The table lists the outward shift of the neighbours and maximum shift of a host atom of 9 point defects in crystals that contain manganese, calculated at the CHGNet 0.3.0 level with the chgnet package.

| crystal | crystal structure | defect | mean outward shift of neighbours (Å) | max. shift of a host atom (Å) |
|---|---|---|---|---|
| K6MnO4 | P6_3mc | Mn vacancy, cell of 43 atoms | 0.354 | 1.103 |
| MnAl2O4 | spinel | Al vacancy, cell of 27 atoms | 0.264 | 0.335 |
| MnO | R-3m | Mn vacancy, +4.5% biaxial strain in the (0001) plane, cell of 31 atoms | 0.230 | 0.323 |
| MnSi | P2_13 | Si vacancy, cell of 31 atoms | -0.024 | 0.048 |
| TiMnO3 | R3c | Mn-on-Ti antisite, cell of 40 atoms | 0.146 | 0.151 |
| Mn3Ni2Si | Fd-3m | Ni vacancy, cell of 23 atoms | -0.022 | 0.056 |
| Ti2MnNiO6 | R3 | Ti-on-Mn antisite, cell of 40 atoms | -0.152 | 0.195 |
| MnNiF4 | Cmmm | F vacancy (next to 1 Mn and 2 Ni), cell of 23 atoms | 0.159 | 0.258 |
| MnRh2O4 | spinel | Rh vacancy, cell of 27 atoms | 0.183 | 0.234 |

A larger maximum shift of a host atom is, for the most part, accompanied by a larger outward shift of the neighbours. One departure from the trend concerns the Ti-on-Mn antisite in Ti2MnNiO6 and the Ni vacancy in Mn3Ni2Si: the maximum shift of a host atom of the Ti-on-Mn antisite in Ti2MnNiO6 is larger (0.195 Å versus 0.056 Å), yet its outward shift of the neighbours (-0.152 Å) is smaller than that of the Ni vacancy in Mn3Ni2Si (-0.022 Å). The outward shift of the neighbours ranges from -0.152 Å for the Ti-on-Mn antisite in Ti2MnNiO6 to 0.354 Å for the Mn vacancy in K6MnO4. For the 3 entries that contain nickel, the mean outward shift of the neighbours amounts to -0.005 Å, as against 0.192 Å for the rest.